Listed below are 12 crystals with the rock-salt structure with their Debye temperature, formation energy and Poisson's ratio. These are calculated values, obtained with SevenNet-0 in SevenNet 0.13.0.

| crystal | elastic Debye temperature (K) | formation energy (eV/atom) | Poisson's ratio |
|---|---|---|---|
| BaSe | 201.6 | -2.1080 | 0.29 |
| GeTe | 266.4 | -0.1140 | 0.25 |
| RbF | 214.1 | -2.6523 | 0.29 |
| KCl | 194.2 | -2.0364 | 0.28 |
| ZrC | 676.3 | -0.8576 | 0.24 |
| TiN | 811.9 | -1.7962 | 0.29 |
| ScN | 711.5 | -1.9547 | 0.26 |
| TiC | 873.9 | -0.9270 | 0.25 |
| SmS | 233.3 | -2.0394 | 0.36 |
| HfC | 494.1 | -1.0019 | 0.25 |
| PbTe | 166.4 | -0.4374 | 0.26 |
| LaS | 244.5 | -2.1600 | 0.36 |

Of the crystals in the table, GeTe has the highest formation energy, at -0.1140 eV/atom, and RbF has the lowest formation energy, at -2.6523 eV/atom. The Poisson's ratio and the formation energy tend to move in opposite directions: crystals with a higher Poisson's ratio mostly show a lower formation energy. For SmS and RbF the tendency is reversed. The Poisson's ratio is 0.36 for SmS and 0.29 for RbF, while the formation energy is -2.0394 eV/atom and -2.6523 eV/atom, so that the formation energy of SmS is higher despite its higher Poisson's ratio. Of the crystals in the table, 3 contain carbon. Their mean formation energy is -0.9288 eV/atom, while that of the others is -1.6998 eV/atom. Down the group, the formation energy does not change monotonically, as the series TiC -0.9270 eV/atom, ZrC -0.8576 eV/atom, HfC -1.0019 eV/atom shows.